The table lists density and Poisson's ratio for 20 crystals of three elements, calculated with MACE-MPA-0 in MACE.

\begin{tabular}{lrrr}
\hline
crystal & structure & density (g/cm³) & Poisson's ratio \\
\hline
TaW5Mo2 & Pm & 16.5 & 0.3275 \\
TaWGe4 & P4/mmm & 11.3 & 0.2390 \\
LaPb2Bi & P4/mmm & 10.2 & 0.3700 \\
Ta3SiC4 & P-43m & 10.0 & 0.3724 \\
Ru5Si3Ge2 & P2/m & 9.3 & 0.3434 \\
RuBiO3 & R3c & 9.3 & 0.3659 \\
Al6PtRu5 & C2/m & 8.7 & 0.2535 \\
TiCo4Mo & R-3m & 8.5 & 0.3087 \\
CdPb3Se4 & C2/m & 7.7 & 0.3212 \\
LuTiB4 & Immm & 7.4 & 0.1411 \\
Ti2ZnNi & P4/mmm & 6.3 & 0.3781 \\
Nb2Cd3Sb4 & P-43m & 6.2 & 0.3741 \\
MgCu3O4 & Pm-3m & 6.1 & 0.3805 \\
KHgSe & C2/m & 5.5 & 0.3442 \\
ZrGeO4 & Pmmm & 5.4 & 0.2963 \\
YNbO4 & P2/c & 5.3 & 0.3165 \\
Mg3ZnSe4 & C2/m & 4.6 & 0.2510 \\
NaLi2Pb & Heusler & 4.6 & 0.2210 \\
Mg3PbS4 & Pm-3m & 4.1 & 0.2607 \\
Ca3ZnO4 & P-6m2 & 3.3 & 0.3440 \\
\hline
\end{tabular}

The Poisson's ratio ranges from 0.1411 for LuTiB4 to 0.3805 for MgCu3O4. No pattern connecting Poisson's ratio and density emerges from this table. For Ru5Si3Ge2, the Poisson's ratio is 0.3434 and the density is 9.3 g/cm³. For Ca3ZnO4, they are 0.3440 and 3.3 g/cm³. The Poisson's ratios nearly agree, while the densities do not.